### Results for crystals of four elements: effective hole mass, band gap and effective electron mass

For 9 crystals of four elements, the effective hole mass, band gap and effective electron mass were calculated with revPBE using PySCF, and the results are given below. Structural relaxation had been done earlier with PBE, and those structures were used as input. Mean atomic masses were taken from the formulas and did not come from the calculations.

```
crystal,structure,mean atomic mass (u),hole mass (mₑ),band gap (eV),electron mass (mₑ)
TaAu3Se3S,R3m,130.10,0.5,0.418,0.188
Cd6Te2SeS3,P31m,92.07,0.2,0.388,0.081
Cd6TeSe2S3,P31m,88.02,0.2,0.608,0.091
Ca4SeCI2,C2/m,63.14,2.0,1.036,0.499
Al2GaInP4,P-4m2,45.30,0.3,1.674,0.196
YScGaN3,P3m1,40.93,0.6,0.892,0.376
YAl2InN4,P3m1,39.21,0.7,1.489,0.221
Na6IBrO2,P4/mmm,37.67,1.5,2.042,0.307
ScAl2InN4,P3m1,33.72,0.7,1.707,0.287
```

Crystals with a larger effective electron mass mostly had a larger effective hole mass as well. YScGaN3 was an exception when compared with YAl2InN4. Its effective electron mass was larger, 0.376 mₑ against 0.221 mₑ, and yet its effective hole mass was smaller, 0.6 mₑ against 0.7 mₑ. The 3 crystals that contain sulfur had a mean effective hole mass of 0.3 mₑ, the others one of 1.0 mₑ.

With revPBE, calculated band gaps usually came out smaller than measured values.